### Calculated change in volume per atom and maximum gap near the Fermi level of scandium-doped crystals

For 10 scandium-doped crystals I calculated the change in volume per atom and maximum gap near the Fermi level with r2SCAN, running the calculations in the unnamed code. The table lists the results.

```json
[
  {"crystal": "CdS", "crystal structure": "zinc blende", "defect": "Sc-doped, cell of 32 atoms", "change in volume (%)": 0.98, "max. gap near the Fermi level (eV)": 1.7},
  {"crystal": "InSb", "crystal structure": "zinc blende", "defect": "Sc-doped, cell of 32 atoms", "change in volume (%)": 0.00, "max. gap near the Fermi level (eV)": 0.4},
  {"crystal": "AlN", "crystal structure": "zinc blende", "defect": "Sc-doped, cell of 54 atoms", "change in volume (%)": 1.33, "max. gap near the Fermi level (eV)": 3.9},
  {"crystal": "CdAs2", "crystal structure": "I4_122", "defect": "Sc-doped, cell of 24 atoms", "change in volume (%)": 0.02, "max. gap near the Fermi level (eV)": 0.6},
  {"crystal": "HfSiC2", "crystal structure": "Cm", "defect": "Sc-doped, −1.5% biaxial strain in the (11-20) plane, cell of 32 atoms", "change in volume (%)": -0.16, "max. gap near the Fermi level (eV)": 1.3},
  {"crystal": "Ti2GaPt2Sb", "crystal structure": "I-42d", "defect": "Sc-doped, cell of 24 atoms", "change in volume (%)": 1.22, "max. gap near the Fermi level (eV)": 0.9},
  {"crystal": "Ti4Co4SbAs3", "crystal structure": "P-43m", "defect": "Sc-doped, cell of 24 atoms", "change in volume (%)": 1.44, "max. gap near the Fermi level (eV)": 1.2},
  {"crystal": "GaP", "crystal structure": "zinc blende", "defect": "Sc-doped, cell of 32 atoms", "change in volume (%)": 1.84, "max. gap near the Fermi level (eV)": 1.7},
  {"crystal": "Zn3Al2Se6", "crystal structure": "R3", "defect": "Sc-doped, cell of 44 atoms", "change in volume (%)": 0.66, "max. gap near the Fermi level (eV)": 2.3},
  {"crystal": "SrTiO3", "crystal structure": "I4/mcm", "defect": "Sc-doped, cell of 40 atoms", "change in volume (%)": -1.51, "max. gap near the Fermi level (eV)": 2.7}
]
```

I could not find a clear link between the change in volume per atom and the maximum gap near the Fermi level in these data. The change in volume per atom is largest for Sc-doped GaP, at 1.84 %, and smallest for Sc-doped SrTiO3, at -1.51 %.